## Calculated mean nearest-neighbour distance, Debye temperature and elastic constant C44 of crystals that contain antimony

We calculate the mean nearest-neighbour distance, Debye temperature and elastic constant C44 of 12 crystals that contain antimony with MACE-MPA-0 in MACE 0.3.16, and the following table reports the results.

<table>
<tr><th>crystal</th><th>structure</th><th>mean nearest-neighbour distance (Å)</th><th>elastic Debye temperature (K)</th><th>C44 (GPa)</th></tr>
<tr><td>Zn4Bi3Sb</td><td>P-6m2</td><td>2.789</td><td>118.4</td><td>14.28</td></tr>
<tr><td>AlIn2Sb3</td><td>P3m1</td><td>2.768</td><td>197.9</td><td>16.01</td></tr>
<tr><td>Nb2Cd3Sb4</td><td>P-43m</td><td>2.772</td><td>171.9</td><td>18.38</td></tr>
<tr><td>Al4InSb5</td><td>R3m</td><td>2.698</td><td>239.5</td><td>19.85</td></tr>
<tr><td>PdPtBiSb</td><td>P3m1</td><td>2.784</td><td>179.4</td><td>25.09</td></tr>
<tr><td>Al7Sb3P4</td><td>R3m</td><td>2.453</td><td>352.5</td><td>29.03</td></tr>
<tr><td>In2SbP</td><td>R-3m</td><td>2.856</td><td>211.9</td><td>34.89</td></tr>
<tr><td>Al2Ga2Sb3As</td><td>P-4m2</td><td>2.623</td><td>259.9</td><td>35.95</td></tr>
<tr><td>InNi2AuSb</td><td>P3m1</td><td>2.615</td><td>247.6</td><td>37.45</td></tr>
<tr><td>Y3ScNi4Sb4</td><td>P-43m</td><td>2.709</td><td>347.4</td><td>52.88</td></tr>
<tr><td>Ni4Bi3Sb</td><td>P-6m2</td><td>2.654</td><td>257.2</td><td>58.29</td></tr>
<tr><td>Lu3Sb2S</td><td>P-3m1</td><td>2.899</td><td>242.2</td><td>59.24</td></tr>
</table>

On the whole, the Debye temperature falls as the mean nearest-neighbour distance rises, although the trend admits exceptions. Lu3Sb2S and Nb2Cd3Sb4 depart from the trend. With a mean nearest-neighbour distance of 2.899 Å, Lu3Sb2S exceeds Nb2Cd3Sb4 (2.772 Å), yet the Debye temperature of Lu3Sb2S, 242.2 K, is higher than that of Nb2Cd3Sb4, 171.9 K. A comparison of Y3ScNi4Sb4 with InNi2AuSb gives one more exception. The mean nearest-neighbour distance is larger for Y3ScNi4Sb4 (2.709 Å) than for InNi2AuSb (2.615 Å), but the Debye temperature is higher for Y3ScNi4Sb4 (347.4 K) than for InNi2AuSb (247.6 K). The mean nearest-neighbour distance spans a range from 2.453 Å for Al7Sb3P4 to 2.899 Å for Lu3Sb2S. Consider Al4InSb5 and Y3ScNi4Sb4. Their mean nearest-neighbour distance nearly coincides at 2.698 Å and 2.709 Å, while the Debye temperature takes the distinct values 239.5 K and 347.4 K.